Crystals that contain phosphorus: band gaps

Calculated values of the band gaps for 9 crystals that contain phosphorus are collected in the table. The calculations used HSE06 in PySCF 2.15.1. Before these calculations, the structures had been relaxed with another method, PBE. Mean atomic masses come straight from the formula, not from the calculations.

```
crystal    structure  mean atomic mass (u)  band gap (eV)
Al3InP4        P-43m                 39.96          2.526
GaP      zinc blende                 50.35          2.298
Al4AsP3        P-43m                 34.47          2.094
AlInP2           R3m                 50.94          2.092
OsP2            Pnnm                 84.06          1.439
GaIn2P3         P3m1                 65.38          1.066
In2AsP           R3m                 83.88          0.385
TaNb3P4         Pmm2                 72.95          0.000
TaNbP4            Cm                 66.29          0.000
```

A larger band gap mostly goes with a lower mean atomic mass in this table. The tendency does not hold for OsP2 and TaNbP4: OsP2 has the larger band gap, 1.439 eV against 0.000 eV, but a higher mean atomic mass, 84.06 u against 66.29 u.